Effective electron mass and density in crystals that contain nitrogen

Here we compare effective electron mass and density for 14 crystals that contain nitrogen. The values come from calculations with PBEsol, run in VASP 6.6.1.

```
crystal        structure  electron mass (mₑ)  density (g/cm³)
GePN3               Amm2                0.44            4.090
Si3Sn3N8            Imm2                0.26            6.114
Si4GePbN8             Pm                0.51            5.035
NaLi2AgH8N4           C2                0.56            2.258
Zn2SiGeN4           P2_1                0.26            5.532
Sc6Al3GaB2N12       P31m                0.45            3.663
Sc2AlN3               Cm                0.57            3.603
ScBN2             Pmc2_1                0.92            3.656
YSc2Al3N6           Amm2                0.37            4.508
Ga2InN3               R3                0.10            6.472
Y2Ga3InN6           P31m                0.16            5.728
Sc3Si2N3O4         I-4m2                0.67            4.365
Al4GaInN6             P1                0.25            4.591
Li2GeSnN2O2           Pc                0.34            4.600
```

Crystals with a higher density mostly have a smaller effective electron mass. The trend is not strict. Take Si4GePbN8 and YSc2Al3N6. Si4GePbN8 has the higher density, 5.035 g/cm³ against 4.508 g/cm³. But its effective electron mass is larger, 0.51 mₑ against 0.37 mₑ.